**Calculated minimum direct gaps of crystals that contain oxygen**

The table gives minimum direct gaps for 10 crystals that contain oxygen, calculated with optB88-vdW in SIESTA 5.4.2. Before these calculations, each structure was relaxed using r2SCAN. Mean atomic mass is not a calculated result. It follows from the formula.

```
crystal,structure,mean atomic mass (u),minimum direct gap (eV)
Sr3Zr2O7,I4/mmm,46,3.4
YClO,P4/nmm,47,5.2
GeO2,P1,35,3.8
ScGaO3,P6_3/mmc,33,3.0
BaCaTi2O6,Fm-3m,37,1.8
ZrSi2Ge4SnO16,Cm,34,1.9
TaInO4,P2/c,60,3.8
Sr3Hf2O7,I4/mmm,61,3.9
Sc2Si2O7,Fd-3m,23,3.8
HfPbO3,cubic perovskite,87,2.5
```

The smallest minimum direct gap is that of BaCaTi2O6, 1.8 eV. The largest is that of YClO, 5.2 eV. There is no clear relation between the mean atomic mass and the minimum direct gap in this table.